Mean nearest-neighbour distance and density of crystals of two elements

For 9 crystals of two elements, the mean nearest-neighbour distance and density were calculated with SCAN in VASP 6.6.1, and the table gathers the results. The mean atomic mass is not a calculated result. It follows directly from the chemical formula.

| crystal | structure | mean atomic mass (u) | mean nearest-neighbour distance (Å) | density (g/cm³) |
|---|---|---|---|---|
| Sn2Pb | antifluorite | 148.2 | 3.199 | 7.3 |
| Au3As | Cu3Au type | 166.5 | 2.911 | 15.8 |
| Mo3Ge | Pm-3n | 90.1 | 2.535 | 10.0 |
| HfO2 | P4_2/mnm | 70.2 | 2.070 | 9.5 |
| RbO | P6_3/mmc | 50.7 | 2.216 | 4.1 |
| MgTe | P4_2/mnm | 76.0 | 2.775 | 3.6 |
| SiSe2 | rutile | 62.0 | 2.374 | 4.7 |
| CdSe | P3_121 | 95.7 | 2.654 | 6.3 |
| BeO | P4_2/mnm | 12.5 | 1.611 | 2.9 |

BeO has the smallest mean nearest-neighbour distance in the set, 1.611 Å, while that of Sn2Pb is the largest, at 3.199 Å. In most rows, mean atomic mass and mean nearest-neighbour distance move together: a higher mean atomic mass usually comes with a larger mean nearest-neighbour distance. The rule does not hold for every pair. Au3As has a higher mean atomic mass than Sn2Pb (166.5 u against 148.2 u), yet a smaller mean nearest-neighbour distance (2.911 Å against 3.199 Å).